Table of mean nearest-neighbour distance, Fermi velocity, formation energy and density of states near the Fermi level for crystals of space group P4/mmm that contain cobalt

The mean nearest-neighbour distance, Fermi velocity, formation energy and density of states near the Fermi level in this table belong to 9 crystals of space group P4/mmm that contain cobalt and result from calculations with r2SCAN+rVV10 in the unnamed plane-wave code.

```
crystal  mean nearest-neighbour distance (Å)  mean Fermi velocity (×10⁵ m/s)  formation energy (eV/atom)  DOS within 0.2 eV of the Fermi level (states/eV per atom)
Al2CoAg                               2.5405                            8.81                     -0.2955                                                      0.229
Al3Co                                 2.5163                            6.27                     -0.2233                                                      0.394
Al2CoCu                               2.4734                            4.56                     -0.3822                                                      0.440
Al2CoRu                               2.5048                            4.84                     -0.6143                                                      0.450
CoW                                   2.6139                            6.10                      0.1815                                                      0.501
TaCo2Ir                               2.6160                            3.60                     -0.3110                                                      0.593
In2Co                                 2.6455                            5.15                      0.0420                                                      0.625
TaCo2Rh                               2.6028                            3.62                     -0.2486                                                      0.631
TaCo2Ru                               2.6085                            3.50                     -0.1116                                                      0.880
```

The formation energy ranges from -0.6143 eV/atom for Al2CoRu up to 0.1815 eV/atom for CoW. You can see a tendency for the mean nearest-neighbour distance to be larger where the formation energy is higher. Compare Al3Co and TaCo2Ir: the formation energy is -0.2233 eV/atom for Al3Co and -0.3110 eV/atom for TaCo2Ir, while the mean nearest-neighbour distance is 2.5163 Å and 2.6160 Å. So Al3Co has the higher formation energy but a smaller mean nearest-neighbour distance. If you average the formation energy over the 4 crystals that contain aluminium, you get -0.3788 eV/atom. For the remaining crystals you get -0.0895 eV/atom.